The table below lists the mean nearest-neighbour distance and lattice parameter c of 8 crystals of space group P2_1/c, calculated with vdW-DF-cx in SIESTA 5.4.2.

```
crystal  mean nearest-neighbour distance (Å)  c (Å)
SiGeO4                                1.8023  5.152
HfSiO4                                1.8379  5.303
ZrGeO4                                1.9231  5.071
GeSnO4                                1.9435  4.990
CoAgP4                                2.2550  5.635
CoAgAs4                               2.3880  5.969
CoAgSb4                               2.5566  6.396
CoAgBi4                               2.6331  6.582
```

There is a general tendency for the mean nearest-neighbour distance to be larger in crystals with a larger lattice parameter c. The tendency does not hold for SiGeO4 and GeSnO4: with 5.152 Å the lattice parameter c of SiGeO4 is larger than the 4.990 Å of GeSnO4, while the mean nearest-neighbour distance of SiGeO4, 1.8023 Å, is smaller than that of GeSnO4, 1.9435 Å.